### Debye temperature and maximum zone-centre phonon frequency without LO shift of crystals that contain zinc

For 10 crystals that contain zinc, the Debye temperature and maximum zone-centre phonon frequency without LO shift were calculated with PBEsol. The calculations were done in the unnamed plane-wave code. The table shows the results.

| crystal | structure | elastic Debye temperature (K) | max. phonon at Γ, no LO shift (cm⁻¹) |
|---|---|---|---|
| TiZn2GeO6 | R3 | 626.6 | 744 |
| ZnCr2O4 | I4_1/amd | 531.8 | 668 |
| Zn2GaNO2 | Cmc2_1 | 461.4 | 702 |
| MgZn4S5 | I-4m2 | 347.4 | 405 |
| Li2ZnSiSe2S2 | C2 | 289.6 | 508 |
| MgZn4Te5 | I-4m2 | 212.0 | 294 |
| ZnAg2SiSe4 | I-4 | 208.4 | 385 |
| Mg3Zn2Hg3Se8 | Cmm2 | 195.4 | 302 |
| Mg2Zn2CdTe5 | I-4m2 | 189.2 | 293 |
| Zn2Hg2TeSe2S | P3m1 | 184.3 | 299 |

- When the maximum zone-centre phonon frequency without LO shift is higher, the Debye temperature is usually higher too.
- The trend does not hold for Mg3Zn2Hg3Se8 and MgZn4Te5. Mg3Zn2Hg3Se8 has a maximum zone-centre phonon frequency without LO shift of 302 cm⁻¹, while MgZn4Te5 has 294 cm⁻¹. However, Mg3Zn2Hg3Se8 has a Debye temperature of 195.4 K, which is lower than the 212.0 K of MgZn4Te5.
- Of the crystals in the table, 3 contain oxygen. Their mean maximum zone-centre phonon frequency without LO shift is 705 cm⁻¹. The mean maximum zone-centre phonon frequency without LO shift of all others is 355 cm⁻¹.
- The maximum zone-centre phonon frequency without LO shift ranges from 293 cm⁻¹ for Mg2Zn2CdTe5 to 744 cm⁻¹ for TiZn2GeO6.